**Calculated static permittivity, Poisson's ratio and electronic permittivity for crystals that contain germanium**

The table below lists the static permittivity, Poisson's ratio and electronic permittivity of 7 crystals that contain germanium, all calculated with PBE+D3(BJ) in VASP.

```
crystal    structure  static relative permittivity  Poisson's ratio  electronic relative permittivity
Ge2CO2         I-4m2                          9.08            0.224                               5.0
ZnGeBr6           R3                          9.68            0.274                               4.9
CdGeBr6           R3                          8.52            0.283                               4.7
SiGe3C2O4         C2                          8.42            0.187                               4.7
SiGeCO2       C222_1                          7.87            0.178                               4.4
Si3GeC2O4         C2                          7.24            0.188                               4.1
CdGeCl6           R3                          6.70            0.294                               3.4
```

The Poisson's ratio does not follow the electronic permittivity in any obvious direction for this set. The Poisson's ratio spans from 0.178 for SiGeCO2 to 0.294 for CdGeCl6. Averaged over the 4 crystals that contain oxygen, the Poisson's ratio is 0.194. For the rest it is 0.284.